**Formation energy and mean nearest-neighbour distance of crystals that contain antimony**

Below you'll find the formation energy and mean nearest-neighbour distance of 11 crystals that contain antimony. Everything was calculated in UPET at the PET-MAD-S 1.6 level. The mean atomic mass follows directly from the chemical formula, so no calculation was needed for it.

| crystal | structure | formation energy (eV/atom) | mean nearest-neighbour distance (Å) | mean atomic mass (u) |
|---|---|---|---|---|
| GaIn2B3Sb6 | P3m1 | 0.29 | 2.43 | 88.5 |
| AlGaSbN | P3m1 | -0.14 | 2.10 | 58.1 |
| LaOs4Sb12 | Im-3 | -0.22 | 2.69 | 138.9 |
| B5SbP4 | Imm2 | -0.27 | 1.98 | 30.0 |
| AlGaInSb2P | C222_1 | -0.29 | 2.57 | 81.0 |
| Ga6SbN5 | Cm | -0.32 | 1.97 | 50.8 |
| Al3GaIn4Sb4As4 | R3m | -0.34 | 2.55 | 87.3 |
| In8SbAs6P | Cm | -0.35 | 2.63 | 95.1 |
| Tl3SbS3 | R3m | -0.47 | 2.70 | 118.7 |
| Li9Bi2Sb | Immm | -0.67 | 2.85 | 50.2 |
| BaSb | P-6m2 | -1.22 | 3.29 | 129.5 |

Mean nearest-neighbour distance and formation energy mostly pull in opposite directions in this table. GaIn2B3Sb6 and Ga6SbN5 don't follow the trend. The mean nearest-neighbour distance of GaIn2B3Sb6 is 2.43 Å, that of Ga6SbN5 1.97 Å, yet GaIn2B3Sb6 has the higher formation energy: 0.29 eV/atom against -0.32 eV/atom. LaOs4Sb12 and Al3GaIn4Sb4As4 don't follow it either: LaOs4Sb12 has the larger mean nearest-neighbour distance, 2.69 Å to 2.55 Å for Al3GaIn4Sb4As4, but a formation energy of -0.22 eV/atom, which is higher than the -0.34 eV/atom of Al3GaIn4Sb4As4.